### Band gaps for crystals of four elements

The table lists 15 crystals of four elements with their band gaps, calculated with PBE+D4 in VASP 6.6.1. Relaxation of the structures had been done with PBEsol in advance. The column of mean atomic mass was obtained from the formula alone.

| crystal | structure | mean atomic mass (u) | band gap (eV) |
|---|---|---|---|
| Li6HS2Cl | C2 | 14 | 3.336 |
| MgAlInO4 | R3m | 33 | 2.679 |
| Al2GaInO6 | Cm | 33 | 2.902 |
| K6HS2Cl | C2 | 34 | 2.253 |
| Na2HIO | Pnma | 38 | 3.410 |
| MgZn6CdO8 | Cm | 41 | 0.857 |
| Zn3CdSO3 | Pm | 49 | 0.315 |
| CsK2GaCl6 | Fm-3m | 49 | 3.819 |
| LiInAsCl | R3m | 58 | 0.965 |
| InBSbN | R3m | 65 | 0.000 |
| GaCdBiS4 | I-4 | 74 | 1.467 |
| Ag6HS2Cl | C2 | 75 | 0.994 |
| CsAuBr2Cl | Cm | 105 | 0.306 |
| Cs2LiGaI6 | P4/mmm | 110 | 0.000 |
| MgHg4Te2Se3 | R3m | 132 | 0.000 |

A tendency is seen for the mean atomic mass to be lower in crystals whose band gap is larger. Against the tendency, the mean atomic mass of CsK2GaCl6 is higher than that of MgAlInO4 (49 u against 33 u), although CsK2GaCl6 has the larger band gap (3.819 eV against 2.679 eV).

It should be kept in mind that PBE+D4 usually gives band gaps smaller than those measured.